# Films with (001) faces that contain germanium: surface energy relative to the bulk and H2, electron affinity and band gap

For 6 films with (001) faces that contain germanium we calculated the surface energy relative to the bulk and H2, electron affinity and band gap with PBEsol in VASP, and the table collects those values.

```
crystal      crystal structure              film  surface energy against bulk and H2 (J/m²)  electron affinity (eV)  band gap (eV)
GeSn(001)                 Pmma   6.2 Å, H-capped                                       0.77                   4.259           0.65
Ge(001)               P4_32_12  10.5 Å, H-capped                                       0.46                   3.898           1.15
Ge3Sn(001)                C2/m   7.2 Å, H-capped                                       0.61                   3.864           0.98
SiGeSn(001)               C2/m  10.6 Å, H-capped                                       0.56                   3.861           0.78
SiGe(001)                 C2/c  11.1 Å, H-capped                                       0.40                   3.741           1.05
SiGe7(001)                C2/m   8.0 Å, H-capped                                       0.32                   3.416           1.05
```

There's a tendency here. Where the electron affinity is larger, the surface energy relative to the bulk and H2 is usually higher as well. If you compare Ge(001) with Ge3Sn(001), it goes against the trend. Ge(001) has the larger electron affinity (3.898 eV against 3.864 eV), and still its surface energy relative to the bulk and H2 (0.46 J/m²) is lower than that of Ge3Sn(001) (0.61 J/m²).